For 12 crystals that contain iodine, band gaps were calculated with r2SCAN+D3(BJ) in GPAW 26.7.0 and are tabulated below. Before these calculations, each structure was relaxed with PBEsol. The mean atomic mass is not a calculated result. It follows directly from the formula.

| crystal | structure | band gap (eV) | mean atomic mass (u) |
|---|---|---|---|
| InIO3 | P6_3 | 0.0 | 58 |
| Rb2IF | P4/mmm | 4.6 | 79 |
| KI | rock salt | 4.7 | 83 |
| Cu2IBr | P-4m2 | 1.3 | 83 |
| Rb4I3F | Pm-3m | 4.3 | 93 |
| KPbIBrCl | Pmmm | 1.6 | 98 |
| Cu5AuI6 | P3m1 | 1.3 | 106 |
| RbPbIBrCl | Pmmm | 1.6 | 107 |
| CsPbIBrCl | Pmmm | 1.6 | 116 |
| Cs2RbI3 | I4/mmm | 4.5 | 122 |
| CsPbI3 | cubic perovskite | 1.5 | 144 |
| CsPbI3 | Pnma | 2.8 | 144 |

Now compare mean atomic mass and band gap. In this table there is no clear relation between them. Compare two groups. Group one: the 4 crystals that contain rubidium, with a mean band gap of 3.8 eV. Group two: the rest, with 1.9 eV. Which crystal has the largest band gap? It is KI, at 4.7 eV. The smallest belongs to InIO3, at 0.0 eV.